Computed bulk modulus, elastic constant C44, formation energy and transverse speed of sound for crystals of space group P4/mmm that contain nitrogen

Listed here are 17 crystals of space group P4/mmm that contain nitrogen together with their bulk modulus, elastic constant C44, formation energy and transverse speed of sound, which were computed with PBEsol using the unnamed code.

| crystal | bulk modulus (GPa) | C44 (GPa) | formation energy (eV/atom) | transverse speed of sound (km/s) |
|---|---|---|---|---|
| Li5ZrAs2N | 66 | 38 | −0.7812 | 3.602 |
| Li5TiAs2N | 67 | 54 | −0.7475 | 3.931 |
| Li5MoAs2N | 79 | 58 | −0.5018 | 3.602 |
| Li5MoP2N | 87 | 61 | −0.4978 | 4.290 |
| Zr2AsN | 166 | 55 | −0.9661 | 3.583 |
| YGaN2 | 168 | 102 | −0.7471 | 4.125 |
| Lu5Y2GaN8 | 179 | 132 | −1.6200 | 3.692 |
| YScN2 | 186 | 142 | −1.8678 | 5.192 |
| Y2Sc5AlN8 | 199 | 148 | −1.7989 | 5.495 |
| Sc3AlN4 | 216 | 180 | −1.8025 | 6.246 |
| ScTiN2 | 254 | 187 | −1.9759 | 6.207 |
| ZrHf2TiC2N2 | 260 | 178 | −1.4523 | 4.445 |
| HfNbV2N4 | 278 | 109 | −1.2749 | 4.210 |
| ZrTi2VN4 | 282 | 139 | −1.6624 | 5.352 |
| HfTiN2 | 285 | 141 | −1.8608 | 4.221 |
| VCrCN | 295 | 137 | −0.5236 | 5.120 |
| HfTi2NbN4 | 296 | 135 | −1.7049 | 4.619 |

In general, a higher formation energy goes along with a lower elastic constant C44 in this set. The tendency does not hold for every pair. Li5MoP2N has the higher formation energy (−0.4978 eV/atom against −0.7812 eV/atom for Li5ZrAs2N), yet its elastic constant C44 of 61 GPa is higher than that of Li5ZrAs2N, at 38 GPa.

VCrCN and Zr2AsN likewise depart from the tendency, since VCrCN has the higher formation energy (−0.5236 eV/atom versus −0.9661 eV/atom) while its elastic constant C44 of 137 GPa is higher than the 55 GPa found for Zr2AsN. Among the entries, Li5MoP2N has the highest formation energy at −0.4978 eV/atom, while ScTiN2 has the lowest, at −1.9759 eV/atom. Taken separately, the 4 crystals that contain lithium average −0.6321 eV/atom in formation energy, and the rest average −1.4813 eV/atom.